## Worked example: formation energies for crystals that contain silicon

This exercise uses calculated data for 7 crystals that contain silicon. The table gives formation energies, obtained with PBEsol in VASP 6.6.1. Note on the mass column: it comes from the formula alone, not from the calculations.

| crystal | structure | mean atomic mass (u) | formation energy (eV/atom) |
|---|---|---|---|
| Al3Si6N11 | P4bm | 20 | -0.88 |
| Co2Si | P6_3/mmc | 49 | -0.47 |
| ZrHf3Si4C8 | Cm | 52 | -0.07 |
| SiGe7Sn2 | Imm2 | 77 | 0.04 |
| Si5Ge5Sn2 | P3m1 | 62 | 0.10 |
| MgSiSb2 | P4/mmm | 74 | 0.16 |
| Si6GeSn4C | C2 | 61 | 0.27 |

A tendency appears when we sort by the mean atomic mass. As the mean atomic mass becomes higher, the formation energy mostly becomes higher. SiGe7Sn2 and Si6GeSn4C run against this tendency. Although SiGe7Sn2 has the higher mean atomic mass (77 u, compared with 61 u for Si6GeSn4C), its formation energy of 0.04 eV/atom is lower than the 0.27 eV/atom of Si6GeSn4C. Look at the column for the formation energy. Its largest entry, 0.27 eV/atom, is that of Si6GeSn4C. Its smallest entry, -0.88 eV/atom, is that of Al3Si6N11. Split the table into two groups. The 3 crystals that contain germanium have a mean formation energy of 0.14 eV/atom. The others have a mean of -0.32 eV/atom.